Calculated longitudinal speed of sound, formation energy, Debye temperature and Young's modulus of crystals that contain molybdenum

We consider 15 crystals that contain molybdenum. Their longitudinal speed of sound, formation energy, Debye temperature and Young's modulus were calculated at the MACE-MPA-0 level with MACE 0.3.16 and are listed in the table. It should be kept in mind that these calculations do not establish whether every crystal listed can be made. Some exist only on paper.

<table>
<tr><th>crystal</th><th>longitudinal speed of sound (km/s)</th><th>formation energy (eV/atom)</th><th>elastic Debye temperature (K)</th><th>Young's modulus (GPa)</th></tr>
<tr><td>CrWMoN3 (P3m1)</td><td>7.470</td><td>-0.360</td><td>616.62</td><td>437.8</td></tr>
<tr><td>V6Mo (R-3)</td><td>5.912</td><td>-0.044</td><td>327.82</td><td>105.9</td></tr>
<tr><td>TaNbMo2 (P2/m)</td><td>5.570</td><td>-0.085</td><td>341.41</td><td>213.0</td></tr>
<tr><td>Zr3Al2MoN2 (P3m1)</td><td>6.218</td><td>-0.842</td><td>455.13</td><td>180.6</td></tr>
<tr><td>W3Mo5N8 (P-6m2)</td><td>7.873</td><td>-0.351</td><td>661.78</td><td>565.6</td></tr>
<tr><td>TaMoN2 (Pmm2)</td><td>7.215</td><td>-0.695</td><td>551.93</td><td>421.0</td></tr>
<tr><td>TaAlMoC (P-6m2)</td><td>5.775</td><td>-0.365</td><td>445.01</td><td>250.8</td></tr>
<tr><td>ReWMo2As4P4 (P1)</td><td>5.592</td><td>-0.251</td><td>414.62</td><td>216.9</td></tr>
<tr><td>PtMoSi (half-Heusler)</td><td>4.766</td><td>-0.007</td><td>176.10</td><td>54.0</td></tr>
<tr><td>NbMoC (P4/nmm)</td><td>7.333</td><td>-0.408</td><td>553.09</td><td>338.6</td></tr>
<tr><td>HfTaMoSi6 (P2)</td><td>7.021</td><td>-0.437</td><td>545.67</td><td>320.7</td></tr>
<tr><td>TiCo4Mo (F-43m)</td><td>5.471</td><td>-0.110</td><td>388.26</td><td>165.0</td></tr>
<tr><td>NiMo3 (Cu3Au type)</td><td>5.788</td><td>0.087</td><td>337.90</td><td>165.7</td></tr>
<tr><td>NbCo2Mo (Cmmm)</td><td>5.988</td><td>-0.003</td><td>405.84</td><td>211.2</td></tr>
<tr><td>YTaWMo3 (R3m)</td><td>4.785</td><td>0.091</td><td>284.15</td><td>152.1</td></tr>
</table>

- Crystals with a higher Debye temperature tend to have a lower formation energy, although the trend is not strict.
- An example that departs from the trend is W3Mo5N8. Its Debye temperature of 661.78 K lies above the 455.13 K of Zr3Al2MoN2, yet its formation energy is higher: -0.351 eV/atom against -0.842 eV/atom.
- One more departure from the trend concerns CrWMoN3 and HfTaMoSi6, where the crystal with the higher Debye temperature, CrWMoN3 at 616.62 K against 545.67 K, does not have the expected formation energy: its value of -0.360 eV/atom is higher than the -0.437 eV/atom found for HfTaMoSi6.